## Table of volumes per atom for crystals that contain carbon

Ran 11 crystals that contain carbon in GPAW with r2SCAN. The table lists the resulting volumes per atom. Mean atomic mass is not a calculated result. It follows from the formula.

```
crystal           mean atomic mass (u)  volume per atom (Å³)
NaC (Immm)                       17.50                  17.7
Si7SnC8 (P3m1)                   25.71                  11.0
Cr2Al2C3 (C2/m)                  27.71                  10.4
Ti2CN (P-3m1)                    30.44                   9.9
ZrSiC2 (P3m1)                    35.83                  13.3
Zr2BC2 (I4/mmm)                  43.46                  12.0
V7WCN5 (Amm2)                    44.46                   9.9
Zr3CN2 (P-3m1)                   52.28                  12.4
Nb3RuCN2 (I4mm)                  59.97                  11.8
ZrHf2C3 (P2_1/m)                 80.71                  12.7
Hf4CN3 (I4/mmm)                  96.00                  11.9
```

Volume per atom shows no clear dependence on mean atomic mass in these rows.